Formation energy and maximum atomic spin moment results for crystals that contain cobalt

The table below lists the formation energy and maximum atomic spin moment of 12 crystals that contain cobalt, calculated with PBEsol in VASP 6.6.1.

```
crystal,structure,formation energy (eV/atom),max. spin moment of an atom (μB)
Cr2FeCoO6,R3,-1.5568,3.6
Sc2CoGeN4,P-6m2,-0.6065,1.7
AlCo5Si4,P4/mmm,-0.5826,0.5
LaCoAgGe2,I-4m2,-0.4499,1.1
TaCoIr,Imma,-0.3323,0.6
ScMnCo,Imma,-0.2796,0.9
Al2Co3Cu3,Fmmm,-0.1787,1.0
YCo5,P6/mmm,-0.0924,1.5
FeCoNi6,Fm-3m,-0.0266,2.8
CoNi2Pt2,Imm2,-0.0225,1.9
Fe7Co4Ni3,P4/mmm,0.0321,2.7
Co6CuPd,Pmm2,0.0639,1.6
```

The maximum atomic spin moment was largest for Cr2FeCoO6 (3.6 μB) and smallest for AlCo5Si4 (0.5 μB). The data showed no consistent trend between the maximum atomic spin moment and the formation energy. The mean maximum atomic spin moment was 3.0 μB among the 3 crystals that contain iron and 1.2 μB among the rest.